**Band gaps of crystals of space group P-3m1**

Table 1 gives calculated values of band gaps for 10 crystals of space group P-3m1. The calculations used rVV10 and were run in Quantum ESPRESSO 7.5. All calculations start from structures that had been relaxed with PBE+D3(BJ). The mean atomic mass requires no calculation beyond the formula of each crystal.

\begin{tabular}{lrr}
\hline
crystal & mean atomic mass (u) & band gap (eV) \\
\hline
ZrP2H2O6 & 23 & 4.3 \\
HfSnO4 & 60 & 2.1 \\
GaInS2 & 62 & 0.9 \\
TaMoS4 & 68 & 0.0 \\
MoSeS & 69 & 0.5 \\
LiMo3Se6 & 77 & 0.0 \\
GaInSe2 & 86 & 0.3 \\
GaInTeSe & 98 & 0.0 \\
GaInTe2 & 110 & 0.0 \\
BiSe & 144 & 0.0 \\
\hline
\end{tabular}

In most cases, a higher mean atomic mass goes with a smaller band gap. A counterexample is found in GaInSe2 and TaMoS4. With 86 u against 68 u, GaInSe2 has the higher mean atomic mass. With 0.3 eV against 0.0 eV, its band gap is still larger than that of TaMoS4. Moving one element down its group gives the series GaInS2 0.9 eV, GaInSe2 0.3 eV, GaInTe2 0.0 eV. The band gap goes down with each step. Crystals that contain selenium number 5 in this table. Their mean band gap is 0.2 eV, compared with 1.5 eV for the others.